The table below lists the ionisation energy and minimum direct gap of 10 films with (10-10) faces, as calculated with AM05 in SIESTA. The geometries were taken from an earlier relaxation with PBEsol.

| crystal | crystal structure | film | ionisation energy (eV) | minimum direct gap (eV) |
|---|---|---|---|---|
| BeO(10-10) | wurtzite | 4.7 Å | 7.4 | 6.0 |
| AlP(10-10) | wurtzite | 13.4 Å | 5.5 | 1.9 |
| AlAs(10-10) | wurtzite | 10.4 Å | 5.2 | 1.7 |
| BP(10-10) | wurtzite | 5.5 Å | 5.3 | 1.7 |
| GaP(10-10) | – | 10 Å, P at the surface | 5.1 | 1.5 |
| In6SbAs3P2(10-10) | P31m | 6.4 Å | 5.0 | 1.3 |
| Ga3AsP2(10-10) | – | 10 Å, As at the surface | 4.7 | 1.2 |
| AlSb(10-10) | wurtzite | 11.3 Å | 4.7 | 1.1 |
| SiGe(10-10) | wurtzite | 10.1 Å, H-capped | 4.3 | 0.9 |
| Ga3P2N(10-10) | – | 10 Å, N at the surface | 4.9 | 0.9 |

As a rule, though not without exceptions, the crystals with the larger minimum direct gap are also those with the higher ionisation energy. This does not hold for Ga3AsP2(10-10) and Ga3P2N(10-10). The minimum direct gap is 1.2 eV for Ga3AsP2(10-10) and 0.9 eV for Ga3P2N(10-10), whereas the ionisation energy is 4.7 eV for Ga3AsP2(10-10) and 4.9 eV for Ga3P2N(10-10), so that the ionisation energy of Ga3AsP2(10-10) is lower.